Calculated basal-plane product of resistivity and mean free path and formation energy of crystals of space group P-6m2 that contain copper

The following table gives the basal-plane product of resistivity and mean free path and formation energy of 14 crystals of space group P-6m2 that contain copper, as calculated with PBEsol in the unnamed plane-wave code.

```
crystal	basal-plane product of resistivity and mean free path (×10⁻¹⁶ Ω m²)	formation energy (eV/atom)
InCu2Ag	8.5	0.22
TiCu2Mo	6.8	0.22
AlCu2Ag	7.7	0.21
Cu2AgSn	7.8	0.18
TiNbCu2	8.4	0.17
CuRh3	5.1	0.08
InCuAu2	12.7	0.03
NiCu3	6.1	0.01
Cu2SnSb	9.2	-0.04
In2Ni3Cu	16.8	-0.05
AlCu3	11.3	-0.05
InCuPd2	10.5	-0.13
Sr2NiCuAs2	17.3	-0.80
Sr2NiCuP2	16.9	-0.88
```

On the whole, the basal-plane product of resistivity and mean free path decreased as the formation energy increased, so that crystals with a higher formation energy mostly had a smaller basal-plane product of resistivity and mean free path. A comparison of InCu2Ag and NiCu3 gave a contrary result: InCu2Ag had a higher formation energy (0.22 eV/atom, against 0.01 eV/atom for NiCu3), but its basal-plane product of resistivity and mean free path was larger (8.5 ×10⁻¹⁶ Ω m², against 6.1 ×10⁻¹⁶ Ω m²). Averaged over the 4 crystals that contain nickel, the basal-plane product of resistivity and mean free path was 14.3 ×10⁻¹⁶ Ω m², compared with 8.8 ×10⁻¹⁶ Ω m² for the remaining crystals. Among these crystals, CuRh3 had the smallest basal-plane product of resistivity and mean free path (5.1 ×10⁻¹⁶ Ω m²) and Sr2NiCuAs2 the largest (17.3 ×10⁻¹⁶ Ω m²).